Table of crystals of space group P-62m: volume per atom and minimum direct gap

Calculated volume per atom and minimum direct gap are given for 12 crystals of space group P-62m. The calculations were done with r2SCAN in VASP.

```json
[
  {"crystal": "Ca2H3NO6", "volume per atom (Å³)": 9.66, "minimum direct gap (eV)": 3.74},
  {"crystal": "Ca2PH3O6", "volume per atom (Å³)": 10.42, "minimum direct gap (eV)": 2.00},
  {"crystal": "K5NaS3", "volume per atom (Å³)": 32.58, "minimum direct gap (eV)": 1.89},
  {"crystal": "NaCaP", "volume per atom (Å³)": 22.65, "minimum direct gap (eV)": 1.75},
  {"crystal": "Y3CF5", "volume per atom (Å³)": 14.42, "minimum direct gap (eV)": 1.64},
  {"crystal": "K5AgS3", "volume per atom (Å³)": 32.72, "minimum direct gap (eV)": 1.62},
  {"crystal": "K5AgTe3", "volume per atom (Å³)": 43.93, "minimum direct gap (eV)": 1.58},
  {"crystal": "K5NaTe3", "volume per atom (Å³)": 43.95, "minimum direct gap (eV)": 1.56},
  {"crystal": "Rb5NaSe3", "volume per atom (Å³)": 41.03, "minimum direct gap (eV)": 1.52},
  {"crystal": "K5AgSe3", "volume per atom (Å³)": 36.47, "minimum direct gap (eV)": 1.50},
  {"crystal": "Y3CCl5", "volume per atom (Å³)": 23.54, "minimum direct gap (eV)": 1.33},
  {"crystal": "K5CuSe3", "volume per atom (Å³)": 35.53, "minimum direct gap (eV)": 0.92}
]
```

The minimum direct gap ranges from 0.92 eV for K5CuSe3 to 3.74 eV for Ca2H3NO6. Crystals with a larger minimum direct gap mostly have a smaller volume per atom. This is a tendency, not a strict rule. K5AgTe3 is an exception. Its minimum direct gap is larger than that of Y3CCl5 (1.58 eV against 1.33 eV). Yet its volume per atom, 43.93 Å³, is larger than that of Y3CCl5, 23.54 Å³. For K5AgS3 1.62 eV, K5AgSe3 1.50 eV, K5AgTe3 1.58 eV, a single element moves down its group. The minimum direct gap does not follow a single direction. Averaged over the 3 crystals that contain calcium, the minimum direct gap is 2.50 eV. Averaged over the others, it is 1.51 eV.